Below you will find 10 crystals that contain chlorine. Their net spin moment per atom and band gap were computed with HSE06 in the unnamed plane-wave code. We did not relax the structures with the same method. They had already been relaxed with PBEsol. Unlike the other columns, the mean atomic mass is taken from the formula and not from the calculations.

| crystal | structure | mean atomic mass (u) | net moment per atom (μB) | band gap (eV) |
|---|---|---|---|---|
| Rb4MoPbCl12 | R-3m | 59.47 | 0.11 | 0.000 |
| PrBi2ClO4 | P4/mmm | 82.29 | 0.24 | 0.000 |
| NbVAs2Cl2 | P2/m | 60.77 | 0.00 | 0.000 |
| NbCrAs2Cl2 | P2/m | 60.94 | 0.00 | 0.000 |
| Mn2PCl | Cm | 44.08 | 0.00 | 0.000 |
| ErBi2ClO4 | P4/mmm | 85.58 | 0.38 | 2.432 |
| CsCrCl3 | C2/m | 58.25 | 0.80 | 2.810 |
| TiCl2 | fluorite | 39.59 | 0.67 | 3.194 |
| Li2CoCl4 | Cmmm | 30.66 | 0.43 | 3.886 |
| Na6MnCl8 | Fm-3m | 31.77 | 0.33 | 5.226 |

If you compare pairs of crystals, the one with the larger net spin moment per atom mostly also has the larger band gap. The tendency does not hold for CsCrCl3 and Na6MnCl8. The net spin moment per atom of CsCrCl3 is 0.80 μB and that of Na6MnCl8 is 0.33 μB, but the band gap of CsCrCl3 (2.810 eV) is smaller than that of Na6MnCl8 (5.226 eV).